Table lists 10 crystals that contain fluorine with band gaps, calculated with r2SCAN+D4 in the unnamed code. The mean atomic mass column comes from the formula, not from the calculations.

| crystal | band gap (eV) | mean atomic mass (u) |
|---|---|---|
| TlF (Pbcm) | 3.5 | 111.69 |
| TlCdF3 (cubic perovskite) | 4.3 | 74.76 |
| InF3 (R-3c) | 5.2 | 42.95 |
| BaLiF3 (cubic perovskite) | 7.4 | 40.25 |
| RbCaF3 (cubic perovskite) | 7.5 | 36.51 |
| CuF2 (P2_1/c) | 0.7 | 33.85 |
| KF (rock salt) | 7.0 | 29.05 |
| ScF3 (R-3c) | 7.3 | 25.49 |
| KHF2 (I4/mcm) | 8.0 | 19.53 |
| LiF (zinc blende) | 8.7 | 12.97 |

LiF has the largest band gap in the table, 8.7 eV. CuF2 has the smallest, 0.7 eV. Crystals with a higher mean atomic mass mostly have a smaller band gap.

InF3 and CuF2 go against the trend. Mean atomic mass: 42.95 u and 33.85 u. Band gap: 5.2 eV and 0.7 eV, so the band gap of InF3 is larger. Another exception: the mean atomic mass of BaLiF3 is higher than that of KF (40.25 u vs. 29.05 u), yet the band gap of BaLiF3 is larger (7.4 eV vs. 7.0 eV).